# Computed values of c-axis product of resistivity and mean free path and basal-plane phonon-limited resistivity at 300 K for crystals of space group P-3m1

The following table holds calculated c-axis product of resistivity and mean free path and basal-plane phonon-limited resistivity at 300 K for 12 crystals of space group P-3m1. The calculations used PBEsol and were run in the unnamed plane-wave code.

| crystal | c-axis product of resistivity and mean free path (×10⁻¹⁶ Ω m²) | basal-plane phonon-limited resistivity at 300 K (μΩ cm) |
|---|---|---|
| Al3Ag | 7.1 | 5.63 |
| NiAgSn2 | 15.7 | 7.19 |
| Ti3C2 | 29.1 | 25.59 |
| W2Mo | 7.1 | 5.37 |
| TiTaN2 | 14.6 | 19.09 |
| CaGe2Sn2 | 35.5 | 26.54 |
| HfNb2C3 | 12.8 | 21.43 |
| Ag2AuSn | 10.3 | 7.85 |
| AuPdSn2 | 12.7 | 10.89 |
| AlCo2Si2 | 20.9 | 7.53 |
| Zr3C2 | 35.3 | 23.46 |
| Y3Mg2Al | 17.0 | 52.97 |

The 3 crystals that contain carbon have a mean c-axis product of resistivity and mean free path of 25.7 ×10⁻¹⁶ Ω m², the others one of 15.7 ×10⁻¹⁶ Ω m². The basal-plane phonon-limited resistivity at 300 K and the c-axis product of resistivity and mean free path mostly rise together: crystals with a higher basal-plane phonon-limited resistivity at 300 K usually show a larger c-axis product of resistivity and mean free path. HfNb2C3 and AlCo2Si2 go against this tendency: HfNb2C3 has the higher basal-plane phonon-limited resistivity at 300 K of the two (21.43 μΩ cm against 7.53 μΩ cm), yet its c-axis product of resistivity and mean free path, 12.8 ×10⁻¹⁶ Ω m², is smaller than that of AlCo2Si2, 20.9 ×10⁻¹⁶ Ω m².